**Maximum gap near the Fermi level and maximum atomic spin moment across point defects in crystals that contain aluminium**

Calculations with LDA, run in VASP, supply the maximum gap near the Fermi level and maximum atomic spin moment of the 13 point defects in crystals that contain aluminium in the table. A prior relaxation with r2SCAN supplies the crystal structures for these calculations.

```
crystal     crystal structure                                      defect  max. gap near the Fermi level (eV)  max. spin moment of an atom (μB)
SrAlGaS4               P4/nbm                  Sn-doped, cell of 28 atoms                                 2.0                             0.191
Al2SiO5                  Pnma  Al vacancy (4-fold site), cell of 31 atoms                                 4.6                             0.636
Al3BN4                 Cmc2_1                  Zn-doped, cell of 48 atoms                                 3.5                             0.106
AlN                  wurtzite                  Na-doped, cell of 48 atoms                                 3.6                             0.310
LaAlO3                   Cmcm                  Ge-doped, cell of 30 atoms                                 2.4                             0.262
MgAl2O4                spinel                  Ge-doped, cell of 56 atoms                                 3.6                             0.299
LuAl2GaO6                  R3  Al vacancy (site 2 of 2), cell of 39 atoms                                 3.8                             0.354
Al2B3N5                   R3m                  Pb-doped, cell of 40 atoms                                 1.4                             0.238
ScAl2N3                    Cm            F interstitial, cell of 37 atoms                                 3.0                             0.332
Mg2AlAgTe4              I-42m                  Ti-doped, cell of 40 atoms                                 1.2                             0.884
AlGa2InAs4              P-4m2                  Ti-doped, cell of 32 atoms                                 0.4                             0.712
ZnAlGaO4                 Imma                  Li-doped, cell of 28 atoms                                 3.5                             0.106
Al4GeO8                  C2/m  Al vacancy (4-fold site), cell of 25 atoms                                 3.7                             0.564
```

In this set, the maximum atomic spin moment does not follow the maximum gap near the Fermi level in any recognizable way.